### Results for crystals with the half-Heusler structure: density and lattice parameter a

Calculated values of density and lattice parameter a follow for 15 crystals with the half-Heusler structure. Method: WC. Program: GPAW 26.7.0. The column of mean atomic mass needs no calculation, only the formula.

```
crystal  density (g/cm³)  mean atomic mass (u)  a (Å)
LuNiBi             11.69                147.55   6.31
TaFeSb             11.61                119.52   5.90
LuAuSn             11.50                163.55   6.57
MnPtSn             10.65                122.91   6.13
ZrCoBi             10.28                119.71   6.15
ZrInAu             10.10                134.34   6.42
YNiBi               9.06                118.86   6.39
ScNiBi              8.85                104.21   6.17
ZrNiSn              7.97                 89.54   6.07
ZrCoAs              7.75                 75.03   5.78
TiCoSb              7.68                 76.19   5.82
NbRhSi              7.40                 74.63   5.86
ZnCuN               7.33                 47.64   5.06
TiAlMo              5.12                 56.93   6.05
LiZnAs              4.78                 49.08   5.89
```

LuAuSn has the largest lattice parameter a in the table, at 6.57 Å, and ZnCuN the smallest, at 5.06 Å. A higher mean atomic mass tends to go with a larger lattice parameter a, though not in every case. One exception: MnPtSn has a higher mean atomic mass than YNiBi, 122.91 u against 118.86 u, but a smaller lattice parameter a, 6.13 Å against 6.39 Å. A further exception is ZrCoAs against LiZnAs. Its mean atomic mass is higher, 75.03 u to 49.08 u, but its lattice parameter a, 5.78 Å, is smaller than the 5.89 Å of LiZnAs.